The values in the table were obtained from r2SCAN calculations in VASP 6.6.1 and cover the change in volume per atom and maximum gap near the Fermi level of 9 antimony-doped crystals.

| crystal | crystal structure | defect | change in volume (%) | max. gap near the Fermi level (eV) |
|---|---|---|---|---|
| Mg2Pb4SeS5 | P3m1 | Sb-doped, cell of 36 atoms | −0.9 | 0.3 |
| Pb2SeS | P4/nmm | Sb-doped, cell of 32 atoms | 0.9 | 0.3 |
| Cr2CoO4 | spinel | Sb-doped, cell of 28 atoms | 4.5 | 0.9 |
| MgPb2SeS2 | Immm | Sb-doped, cell of 30 atoms | 1.4 | 0.5 |
| LaCuTeO | P4/nmm | Sb-doped, cell of 32 atoms | 0.1 | 1.3 |
| PbTe | rock salt | Sb-doped, cell of 32 atoms | −1.0 | 0.9 |
| Zn2Sn3O8 | P6_3mc | Sb-doped, cell of 26 atoms | 4.9 | 0.8 |
| ZnSnO3 | R-3 | Sb-doped, cell of 40 atoms | 1.0 | 1.9 |
| CdTe | zinc blende | Sb-doped, cell of 32 atoms | 2.0 | 1.1 |

Averaged over the 3 crystals that contain sulfur, the maximum gap near the Fermi level was 0.4 eV. For the other crystals, the mean was 1.1 eV. In this table, the maximum gap near the Fermi level and the change in volume per atom showed no clear relation.